Crystals of space group I-4m2 that contain nitrogen: formation energy and mean nearest-neighbour distance

For 13 crystals of space group I-4m2 that contain nitrogen we ran PBE calculations in VASP 6.6.1. The table shows the resulting formation energy and mean nearest-neighbour distance.

| crystal | formation energy (eV/atom) | mean nearest-neighbour distance (Å) |
|---|---|---|
| GaIn2As2N | -0.030 | 2.375 |
| YSc2GaN4 | -1.265 | 2.248 |
| ScAl2Ga4AsN8 | -0.558 | 1.963 |
| Al2GaP2N | -0.589 | 2.177 |
| ScGaPN | -0.572 | 2.178 |
| Ga8P5N3 | -0.229 | 2.139 |
| Ga5AsN4 | -0.252 | 2.044 |
| AlGa2AsN2 | -0.442 | 2.062 |
| AlGa4N5 | -0.646 | 1.950 |
| YSc2InN4 | -1.255 | 2.264 |
| YAlIn2N4 | -0.422 | 2.178 |
| Al2InP2N | -0.455 | 2.220 |
| YSc2AlN4 | -1.486 | 2.191 |

Sorting by mean nearest-neighbour distance does not bring any clear order into formation energy for this set. In the series YSc2AlN4 -1.486 eV/atom, YSc2GaN4 -1.265 eV/atom, YSc2InN4 -1.255 eV/atom, only one element changes, moving down a group, and the formation energy increases every time. ScGaPN and YSc2AlN4 almost match in mean nearest-neighbour distance, at 2.178 Å and 2.191 Å, but differ clearly in formation energy, at -0.572 eV/atom and -1.486 eV/atom. The formation energy ranges from -1.486 eV/atom for YSc2AlN4 up to -0.030 eV/atom for GaIn2As2N. Calculations of this kind do not tell us whether all of these crystals can actually be made. Some of them exist only on paper.